**Properties of crystals of space group P3m1: elastic constant C13, shear modulus, Debye temperature and Poisson's ratio**

For 18 crystals of space group P3m1, the elastic constant C13, shear modulus, Debye temperature and Poisson's ratio were calculated with SevenNet-l3i5, using SevenNet, and are collected in the table.

| crystal | C13 (GPa) | shear modulus (GPa) | elastic Debye temperature (K) | Poisson's ratio |
|---|---|---|---|---|
| Zn2CdHg3Te6 | 23.1 | 12.71 | 143.98 | 0.34 |
| In3Sb2As | 28.3 | 14.12 | 167.21 | 0.34 |
| Hg2SeS | 32.8 | 12.33 | 141.50 | 0.38 |
| Cd5HgSe3S3 | 35.4 | 14.36 | 180.17 | 0.37 |
| Cd2SeS | 35.5 | 14.85 | 190.82 | 0.36 |
| Zn2SeS | 37.9 | 24.59 | 276.41 | 0.33 |
| Zn4SeS3 | 39.5 | 26.83 | 301.57 | 0.32 |
| Zn2Cd2SeS3 | 40.0 | 17.26 | 225.33 | 0.36 |
| Cu2AgAuSn4 | 54.4 | 15.45 | 160.96 | 0.39 |
| MgSnN2 | 57.8 | 51.80 | 442.99 | 0.29 |
| Mg4SiGeO8 | 60.7 | 59.92 | 616.16 | 0.27 |
| NiAuSn2 | 73.8 | 21.66 | 180.82 | 0.39 |
| GaIn3N4 | 84.5 | 55.47 | 394.63 | 0.32 |
| InCuAu2 | 88.3 | 10.30 | 114.37 | 0.45 |
| ZnCdO2 | 90.7 | 25.78 | 286.52 | 0.39 |
| YScInN3 | 106.4 | 88.57 | 535.30 | 0.29 |
| Hf3Al2W3C4 | 141.1 | 43.58 | 268.66 | 0.38 |
| Nb3VCN3 | 157.0 | 143.05 | 662.24 | 0.31 |

The highest elastic constant C13 in the table is found for Nb3VCN3 (157.0 GPa), the lowest for Zn2CdHg3Te6 (23.1 GPa). Crystals with a higher elastic constant C13 mostly have a higher shear modulus as well.

An exception is seen for InCuAu2 and Zn2SeS: InCuAu2 has the higher elastic constant C13 of the two (88.3 GPa against 37.9 GPa), yet its shear modulus is lower (10.30 GPa against 24.59 GPa). The 4 crystals that contain nitrogen have a mean elastic constant C13 of 101.4 GPa, against 55.8 GPa for the remaining crystals. The elastic constant C13 decreases steadily down the group in the series Zn2SeS 37.9 GPa, Cd2SeS 35.5 GPa, Hg2SeS 32.8 GPa, in which only one element is varied.